## Calculated density of states near the Fermi level and maximum atomic spin moment of point defects in crystals that contain nickel

Consider 10 point defects in crystals that contain nickel. For each of them, density of states near the Fermi level and maximum atomic spin moment were calculated with LDA, using FLEUR MaX-R8.1, and the results are collected in the table. Structural relaxation was not part of these runs: it had been done before with PBEsol.

| crystal | crystal structure | defect | DOS within 0.4 eV of the Fermi level (states/eV per atom) | max. spin moment of an atom (μB) |
|---|---|---|---|---|
| FeCoNiPd | Pmmm | 25% Au | 0.91 | 2.81 |
| Fe5Co4Ni | P4/mmm | 20% Cu | 1.00 | 2.59 |
| ZnFe2Ni3 | P4/mmm | 16.7% Pt | 0.80 | 2.57 |
| FeNi3 | Cmmm | 16.7% Cu | 1.12 | 2.56 |
| Fe4CoNi3 | Cmmm | 16.7% Pt | 1.27 | 2.37 |
| Al5Ni2Ru3 | P2/m | 16.7% Mn | 0.42 | 2.11 |
| FeCo4Ni | P3m1 | 25% Ga, +1% biaxial strain in the (0001) plane | 1.15 | 1.98 |
| Ni4CuAuSn2 | R-3m | 25% Fe | 0.77 | 1.83 |
| ZnNi | P4/mmm | 25% Fe | 0.76 | 1.76 |
| NiCu | WC type | 12.5% Co | 1.15 | 1.59 |

At the top of the range stands FeCoNiPd with 25% Au, with a maximum atomic spin moment of 2.81 μB. At the bottom stands NiCu with 12.5% Co, with 1.59 μB. Plotted against each other, maximum atomic spin moment and density of states near the Fermi level would show no clear trend in this table.